Calculated maximum zone-centre phonon frequency without LO shift, elastic constant C11 and shear modulus for crystals of space group P-3m1 that contain nitrogen

Using VASP, the maximum zone-centre phonon frequency without LO shift, elastic constant C11 and shear modulus of the 16 crystals of space group P-3m1 that contain nitrogen collected in this table were computed with PBEsol.

```
crystal   max. phonon at Γ, no LO shift (cm⁻¹)  C11 (GPa)  shear modulus (GPa)
HfTaN2                                     513     551.89                208.6
Hf2TeN2                                    574     266.38                 77.2
YIn5N6                                     576     326.45                 98.7
LaSc2N3                                    577     291.82                109.7
Lu2InN3                                    579     360.30                110.4
Ti2InN3                                    582     448.29                139.7
Nb4Si2CN                                   621     306.12                104.5
TiMoN2                                     623     561.97                229.7
HfTi2CN2                                   626     504.98                188.7
Hf2SN2                                     627     311.28                 88.4
WMoN2                                      632     650.03                251.0
Nb4Ru2CN                                   650     399.64                 90.5
Li6NCl3                                    669      83.23                 28.0
Hf2TiC2N                                   671     528.82                202.3
CaBe2N2                                    811     325.06                146.1
Ti2CN4                                    2097     218.68                 27.6
```

Among these crystals, Ti2CN4 has the highest maximum zone-centre phonon frequency without LO shift, 2097 cm⁻¹, and HfTaN2 the lowest maximum zone-centre phonon frequency without LO shift, 513 cm⁻¹. Here the shear modulus and the maximum zone-centre phonon frequency without LO shift appear to be largely unrelated.